For 19 crystals of space group Cm, the mean nearest-neighbour distance and density shown below come from calculations with PBEsol, run in the unnamed code.

```
crystal        mean nearest-neighbour distance (Å)  density (g/cm³)
Ta5WN6                                        2.07             14.6
Hf3Ta3BC5                                     2.24             13.6
WSiGe                                         2.62             11.2
NbW4Si7Ge3                                    2.62              9.8
W2P3N                                         2.03              9.2
ZrW3Si8                                       2.51              8.4
Au2GeSe3                                      2.47              8.1
Al4CoPd4                                      2.50              7.9
BaZr2PbO6                                     2.15              7.1
In4Te3O3                                      2.34              6.5
Cu2GeTe3                                      2.54              6.1
MgZnCd3O5                                     2.03              5.9
Ga2In2BiP3                                    2.46              5.5
Al3Ga2InAs6                                   2.46              4.6
Al2Ga3InAs4P2                                 2.41              4.5
AlGa4SbAsP3                                   2.40              4.5
AlGa3In2P6                                    2.32              4.1
GaInB6P4N4                                    1.68              3.9
Mg4Te3S                                       2.62              3.5
```

In this table, density and mean nearest-neighbour distance show no clear relation to each other.